Crystals that contain germanium: volume per atom, formation energy and density from calculation

The table lists the calculated volume per atom, formation energy and density of 10 crystals that contain germanium, obtained at the PBE level with VASP 6.6.1. Unlike the other columns, the mean atomic mass required no calculation beyond the formula. The volumes from PBE are usually a little larger than measured, so the densities here were likely slightly too low.

```
crystal             mean atomic mass (u)  volume per atom (Å³)  formation energy (eV/atom)  density (g/cm³)
Hf2PdPtSiGe (Pmm2)                 126.5                 19.07                      -0.858            11.02
Pt4Si3Ge3 (P-6m2)                  108.2                 17.32                      -0.417            10.38
Ni3PtSi2Ge2 (P4mm)                  71.6                 13.40                      -0.348             8.87
CoPdSiGe (P4mm)                     66.5                 13.71                      -0.284             8.06
GaCo4Ge3 (Pmc2_1)                   65.4                 13.30                      -0.205             8.17
ScTaGe3Pb (C2)                     108.5                 19.23                      -0.101             9.37
Si2Ge (P3m1)                        42.9                 21.53                       0.030             3.31
HfSi2Ge2C (Cm)                      65.3                 18.16                       0.156             5.97
AlCuGeAs2 (Pmmm)                    62.6                 20.36                       0.225             5.10
Si7Ge2Sn3C2 (Cm)                    51.6                 20.31                       0.318             4.22
```

Broadly, the crystals with the higher formation energies were those with the lower densities. One exception was ScTaGe3Pb compared with CoPdSiGe. Its formation energy was higher, at -0.101 eV/atom versus -0.284 eV/atom, but its density, at 9.37 g/cm³, was higher than the 8.06 g/cm³ of CoPdSiGe. The formation energy ranged from -0.858 eV/atom for Hf2PdPtSiGe to 0.318 eV/atom for Si7Ge2Sn3C2.